Below you will find 9 crystals that contain germanium, together with their densities of states near the Fermi level. These numbers were calculated using PySCF 2.15.1 and PBEsol. Note for beginners: the structures were not relaxed with the same method. That step was done beforehand with PBE. Bear in mind that the mean atomic mass needs no calculation of this kind, since it comes straight from the formula.

| crystal | mean atomic mass (u) | DOS within 0.2 eV of the Fermi level (states/eV per atom) |
|---|---|---|
| RhGe (Pnma) | 88 | 0.49 |
| PdGe (zinc blende) | 90 | 0.47 |
| Ge2Pb5C (Pm) | 149 | 0.40 |
| GePb (P3m1) | 140 | 0.36 |
| PdGe (Pnma) | 90 | 0.25 |
| Ge2Sn5C (Pm) | 94 | 0.24 |
| SiGe3Pb2 (P3m1) | 110 | 0.15 |
| W3Si4Ge2 (Fmm2) | 90 | 0.15 |
| Si5Ge2C (Pm) | 37 | 0.12 |

The highest density of states near the Fermi level in this table is that of RhGe, 0.49 states/eV per atom, while the lowest is that of Si5Ge2C, 0.12 states/eV per atom. Knowing the density of states near the Fermi level of a crystal in this table tells us little about its mean atomic mass. Averaged over the 3 crystals that contain silicon, the density of states near the Fermi level is 0.14 states/eV per atom, compared with 0.37 states/eV per atom for the remaining crystals.